For 16 crystals of space group R-3, the following table gives the mean nearest-neighbour distance and formation energy. These values come from calculations with PET-MAD-S 1.6, carried out in UPET.

```
crystal	mean nearest-neighbour distance (Å)	formation energy (eV/atom)
SnSb7	2.95	0.1419
CuAg5Sn6	2.73	0.0971
Al6Ag	2.82	0.0035
Al6Cu	2.71	-0.0318
CuAuSn2	2.63	-0.0478
AlInTe3	2.81	-0.3923
GaInS3	2.44	-0.7000
LiBiBr6	2.72	-0.7925
In7CCl12	2.57	-0.8779
LiBiCl6	2.52	-0.9928
Na3YCl6	2.68	-2.3210
LiBiF6	2.01	-2.3685
TiZnF6	1.89	-3.3035
ZrZnF6	2.01	-3.5076
MgTiF6	1.88	-3.7865
MgHfF6	1.98	-4.0097
```

The table suggests that the mean nearest-neighbour distance follows the formation energy in the same direction, so that a higher formation energy generally goes along with a larger mean nearest-neighbour distance. A counterexample is provided by GaInS3, whose formation energy of -0.7000 eV/atom is higher than the -2.3210 eV/atom of Na3YCl6, while its mean nearest-neighbour distance (2.44 Å) is nevertheless smaller than the 2.68 Å of Na3YCl6. Averaged over the 5 crystals that contain fluorine, the formation energy comes to -3.3952 eV/atom. The remaining crystals give a mean of -0.5376 eV/atom.